Calculated densities for crystals of space group R3m

For 9 crystals of space group R3m, the table reports the densities. These are calculated values: Quantum ESPRESSO was used with PBEsol throughout. The mean atomic mass depends only on the formula and is listed for reference, not as a calculated result.

| crystal | mean atomic mass (u) | density (g/cm³) |
|---|---|---|
| MgSc2O4 | 25.46 | 3.51 |
| Sc3AlInN5 | 34.67 | 5.30 |
| Al8SbAs2P5 | 40.15 | 3.03 |
| Si2PbN4 | 45.63 | 7.03 |
| MgZn3HgS5 | 58.13 | 4.61 |
| AlBSbAs | 58.62 | 4.74 |
| Zr3TiZn8 | 70.38 | 7.48 |
| Ga5Sb2As3 | 81.69 | 5.42 |
| InAuSe2 | 117.43 | 8.89 |

InAuSe2 has the highest density in this set, 8.89 g/cm³, while Al8SbAs2P5 has the lowest, 3.03 g/cm³. There is a tendency, with some exceptions, for the density to be higher in crystals where the mean atomic mass is higher. Not every pair follows the trend. MgZn3HgS5, whose mean atomic mass is higher than that of Sc3AlInN5 (58.13 u versus 34.67 u), has a density of 4.61 g/cm³, which is lower than the 5.30 g/cm³ found for Sc3AlInN5. Compared with Sc3AlInN5, the crystal MgZn3HgS5 has heavier atoms but still a lower density. The larger volume per atom explains this: 20.96 Å³ for MgZn3HgS5 and 10.86 Å³ for Sc3AlInN5. The 3 crystals that contain aluminium have a mean density of 4.36 g/cm³, and the others one of 6.16 g/cm³.